### The calculated elastic constant C11, elastic constant C33 and Young's modulus of a set of crystals that contain zirconium

For each of 16 crystals that contain zirconium, the table gives the elastic constant C11, elastic constant C33 and Young's modulus, computed with PET-OMat-S using the UPET code.

```
crystal             C11 (GPa)  C33 (GPa)  Young's modulus (GPa)
CsZrCl3 (P6_3/mmc)      17.57      59.09                     19
Zr3Sn3N8 (R3)          173.34     188.95                     89
ZrAgGe (I4/mmm)        176.30     174.71                    142
Zr2Pd (I4/mmm)         179.13     131.49                    111
ZrNiSi4 (R-3m)         193.94     259.41                    161
ZrNbH4 (R-3m)          211.75     213.47                    109
Sr2ZrVO6 (P4/mmm)      299.95     327.61                    235
ZrTiTa2Co8 (P3m1)      322.69     303.62                    219
ZrTiVC2 (R3m)          344.85     287.27                    177
ZrNb4AlN6 (P3m1)       381.07     396.97                    296
ZrMoN2 (P-3m1)         392.96     514.45                    371
Zr3HfCN3 (R3m)         419.31     387.65                    354
ZrHfC2 (P4/mmm)        437.47     471.76                    391
Zr2Nb2MoC5 (R-3m)      454.18     437.91                    392
Zr3W2N5 (P-6m2)        505.26     553.38                    420
ZrW5N6 (P-31m)         567.14     778.36                    545
```

ZrW5N6 has the highest elastic constant C11 in the table, 567.14 GPa, and CsZrCl3 the lowest elastic constant C11, 17.57 GPa. The Young's modulus and the elastic constant C11 move together for most of these crystals, a higher Young's modulus generally coming with a higher elastic constant C11. The trend is not without exceptions. The Young's modulus of ZrAgGe is higher than that of ZrNbH4, 142 GPa compared with 109 GPa, but the elastic constant C11 of ZrAgGe is lower: 176.30 GPa against 211.75 GPa. Sr2ZrVO6 and ZrTiVC2 break the pattern too: Sr2ZrVO6 has the higher Young's modulus (235 GPa against 177 GPa), yet its elastic constant C11, at 299.95 GPa, is lower than that of ZrTiVC2 (344.85 GPa).